Here we have 8 crystals of three elements, and the table gives their basal-plane product of resistivity and mean free path and volume per atom as we calculate them with PBEsol in the unnamed plane-wave code.

```
crystal	basal-plane product of resistivity and mean free path (×10⁻¹⁶ Ω m²)	volume per atom (Å³)
HfGeN2 (P-6m2)	46.6	12.257
TiVGe2 (P4/mmm)	14.1	15.977
TaNb2Ru3 (P4/mmm)	7.4	15.521
AlCo2Ge2 (P-3m1)	13.6	13.207
CuAgSi (P6_3/mmc)	11.4	14.306
ZrWGe2 (P-6m2)	9.9	18.131
Ti2CuAg (P3m1)	18.4	15.527
Ti3CN2 (I4/mmm)	7.3	9.482
```

In this table, basal-plane product of resistivity and mean free path and volume per atom don't track each other in any clear way. The volume per atom runs from 9.482 Å³ for Ti3CN2 up to 18.131 Å³ for ZrWGe2.